### Calculated lattice parameter a and density of crystals of space group P31m that contain arsenic

The following table summarises lattice parameter a and density for 7 crystals of space group P31m that contain arsenic. The values were computed in UPET at the PET-OMat-S+D3(BJ) level. The mean atomic mass is not a result of the calculations but follows from the formula.

```
crystal	mean atomic mass (u)	a (Å)	density (g/cm³)
Al3Tl3Sb2AsP3	92.1	7.3594	5.649
In6As5N	89.8	7.2338	5.753
Al3Tl3SbAs2P3	88.2	7.2508	5.644
Al3In3Sb2As3P	77.1	7.3406	4.733
Al3Ga3Sb3As2P	69.7	7.1557	4.592
Al3In3SbAs3P2	69.5	7.1894	4.532
Al6SbAs5	54.9	7.0283	3.837
```

Values of the lattice parameter a range from 7.0283 Å for Al6SbAs5 to 7.3594 Å for Al3Tl3Sb2AsP3. A general tendency is seen: as the lattice parameter a becomes larger, the mean atomic mass mostly becomes higher too. An exception is seen for Al3In3Sb2As3P and In6As5N: Al3In3Sb2As3P has the larger lattice parameter a of the two (7.3406 Å against 7.2338 Å), yet its mean atomic mass is lower (77.1 u against 89.8 u).